Here are 8 crystals of space group P3m1, each with its basal-plane Drude plasma energy, maximum zone-centre phonon frequency without LO shift and basal-plane product of resistivity and mean free path. The numbers come from calculations with PBE, run in VASP 6.6.1.

| crystal | basal-plane Drude plasma energy (eV) | max. phonon at Γ, no LO shift (cm⁻¹) | basal-plane product of resistivity and mean free path (×10⁻¹⁶ Ω m²) |
|---|---|---|---|
| CuAuSnSb | 7.153 | 185.8 | 9.9 |
| NiIrRu2 | 6.806 | 262.2 | 5.8 |
| Ag2AuSn | 8.531 | 145.1 | 8.5 |
| In3CoCu | 4.480 | 194.1 | 14.6 |
| HfTiCN | 3.547 | 704.8 | 19.5 |
| NbSiC2 | 3.729 | 760.0 | 12.5 |
| Al3NiAg | 5.734 | 357.0 | 14.3 |
| NbVN2 | 3.122 | 628.7 | 15.2 |

At the top of the maximum zone-centre phonon frequency without LO shift scale sits NbSiC2, with 760.0 cm⁻¹. At the bottom sits Ag2AuSn, with 145.1 cm⁻¹. Look down the table, and a pattern appears. A higher basal-plane Drude plasma energy generally goes with a lower maximum zone-centre phonon frequency without LO shift. The tendency does not hold for NbSiC2 and NbVN2. Of the two, NbSiC2 has the higher basal-plane Drude plasma energy, at 3.729 eV compared with 3.122 eV. But its maximum zone-centre phonon frequency without LO shift of 760.0 cm⁻¹ is higher than the 628.7 cm⁻¹ of NbVN2.